# Table of point defects in crystals that contain oxygen with computed gap between filled and empty levels and maximum atomic spin moment

Here we have 14 point defects in crystals that contain oxygen. Their gap between filled and empty levels and maximum atomic spin moment were computed with PBEsol, using Quantum ESPRESSO.

| crystal | crystal structure | defect | gap between filled and empty levels (eV) | max. spin moment of an atom (μB) |
|---|---|---|---|---|
| TiMnO3 | R3c | Ag-doped, cell of 40 atoms | 0.000 | 3.78 |
| AlFeAs2O6 | R3m | As-on-Fe antisite, cell of 40 atoms | 0.322 | 3.67 |
| LiCo3O6 | C2/m | Co vacancy (site 1 of 2), cell of 29 atoms | 0.000 | 0.80 |
| GeO2 | I4_1/amd | N-doped, cell of 30 atoms | 1.104 | 0.61 |
| Na2TaNbO6 | R-3 | Na-on-Ta antisite, cell of 40 atoms | 0.000 | 0.37 |
| Sr2In2O5 | Ima2 | 10% P | 0.029 | 0.36 |
| In2O3 | Ia-3 | In vacancy (site 1 of 2), cell of 39 atoms | 0.000 | 0.28 |
| MgZn2O3 | Cm | Zn vacancy (site 1 of 4), cell of 35 atoms | 0.000 | 0.26 |
| LiNbO3 | R3c | Pd-doped, cell of 40 atoms | 0.000 | 0.23 |
| TiGeO3 | – | 25% Sb, sheet | 0.032 | 0.22 |
| YScNb2O8 | P2 | Nb interstitial, cell of 25 atoms | 0.036 | 0.21 |
| NaLiNb2O6 | R3 | Sn-doped, cell of 40 atoms | 0.000 | 0.17 |
| GaInO3 | R32 | 12.5% Zn | 0.000 | 0.09 |
| HfSiO4 | I4_1/amd | Br-doped, cell of 36 atoms | 0.922 | 0.09 |

There is no obvious pattern linking the maximum atomic spin moment to the gap between filled and empty levels in these results.